## Minimum direct gaps of crystals of space group Amm2

The following table gathers 10 crystals of space group Amm2, together with their minimum direct gaps as calculated at the r2SCAN level in VASP. The crystal structures used here had been relaxed beforehand with rev-vdW-DF2. The column with the mean atomic mass is derived from the formula and does not come from the calculations.

| crystal | mean atomic mass (u) | minimum direct gap (eV) |
|---|---|---|
| MgSnO2 | 43.8 | 1.67 |
| AlB2N3 | 15.1 | 3.53 |
| Tl2ICl | 142.8 | 1.95 |
| HgPI2N | 99.9 | 1.49 |
| AlBN2 | 16.5 | 3.57 |
| MgPbO2 | 65.9 | 1.50 |
| HgAsI2N | 108.7 | 1.55 |
| InBN2 | 38.4 | 0.76 |
| WMoO6 | 47.0 | 1.22 |
| HgSbI2N | 118.0 | 1.73 |

As for the minimum direct gap, the two ends of the range are marked by AlBN2 with 3.57 eV and by InBN2 with 0.76 eV. Knowing the mean atomic mass of a crystal here tells you little about its minimum direct gap, since the two show no clear connection. A useful series is HgPI2N 1.49 eV, HgAsI2N 1.55 eV, HgSbI2N 1.73 eV. Only one element changes, moving down a group, and the minimum direct gap increases every time. For the 3 crystals in the table that contain boron, the minimum direct gap averages 2.62 eV. The other crystals have a mean minimum direct gap of 1.59 eV.